I calculated the work function and density of states near the Fermi level of 14 films with (001) faces with PBE, using SIESTA, and collected the results in the following table. The crystal structures used here had been relaxed beforehand with PBEsol.

```json
[
  {"crystal": "Pt(001)", "crystal structure": "fcc", "film": "9.8 Å", "work function (eV)": 5.48, "DOS within 0.2 eV of the Fermi level (states/eV per atom)": 1.761},
  {"crystal": "Pd3B(001)", "crystal structure": "Pnma", "film": "7.2 Å", "work function (eV)": 4.80, "DOS within 0.2 eV of the Fermi level (states/eV per atom)": 0.324},
  {"crystal": "MnFe2(001)", "crystal structure": "Fmmm", "film": "17.8 Å", "work function (eV)": 4.58, "DOS within 0.2 eV of the Fermi level (states/eV per atom)": 1.145},
  {"crystal": "Ni2SiGe(001)", "crystal structure": "P2_1/m", "film": "17.0 Å", "work function (eV)": 4.26, "DOS within 0.2 eV of the Fermi level (states/eV per atom)": 0.348},
  {"crystal": "TiSi2(001)", "crystal structure": "Cmcm", "film": "7.1 Å", "work function (eV)": 4.25, "DOS within 0.2 eV of the Fermi level (states/eV per atom)": 0.451},
  {"crystal": "Cu2Pd3(001)", "crystal structure": "–", "film": "10 Å, Cu at the surface", "work function (eV)": 4.14, "DOS within 0.2 eV of the Fermi level (states/eV per atom)": 1.089},
  {"crystal": "HfSi2(001)", "crystal structure": "Cmcm", "film": "5.5 Å", "work function (eV)": 4.12, "DOS within 0.2 eV of the Fermi level (states/eV per atom)": 0.439},
  {"crystal": "Ag(001)", "crystal structure": "fcc", "film": "12.2 Å", "work function (eV)": 4.08, "DOS within 0.2 eV of the Fermi level (states/eV per atom)": 0.249},
  {"crystal": "MnSe(001)", "crystal structure": "rock salt", "film": "10.5 Å", "work function (eV)": 4.04, "DOS within 0.2 eV of the Fermi level (states/eV per atom)": 0.485},
  {"crystal": "YSb(001)", "crystal structure": "–", "film": "12 Å, Y at the surface", "work function (eV)": 3.90, "DOS within 0.2 eV of the Fermi level (states/eV per atom)": 0.142},
  {"crystal": "TiSi(001)", "crystal structure": "Pnma", "film": "7.4 Å", "work function (eV)": 3.79, "DOS within 0.2 eV of the Fermi level (states/eV per atom)": 1.027},
  {"crystal": "Fe(001)", "crystal structure": "bcc", "film": "12.6 Å", "work function (eV)": 3.58, "DOS within 0.2 eV of the Fermi level (states/eV per atom)": 1.076},
  {"crystal": "TiNbN2(001)", "crystal structure": "I4_1/amd", "film": "10.7 Å", "work function (eV)": 2.87, "DOS within 0.2 eV of the Fermi level (states/eV per atom)": 0.488},
  {"crystal": "Y5Ru2(001)", "crystal structure": "C2/c", "film": "7.1 Å", "work function (eV)": 2.57, "DOS within 0.2 eV of the Fermi level (states/eV per atom)": 0.827}
]
```

Of all the crystals in the table, Pt(001) had the largest work function (5.48 eV), and Y5Ru2(001) had the smallest work function (2.57 eV). Sorting the crystals by work function did not bring them into any recognisable order of density of states near the Fermi level. For Cu2Pd3(001) and HfSi2(001), the work function was nearly equal, 4.14 eV against 4.12 eV, yet the density of states near the Fermi level differed clearly, 1.089 states/eV per atom against 0.439 states/eV per atom.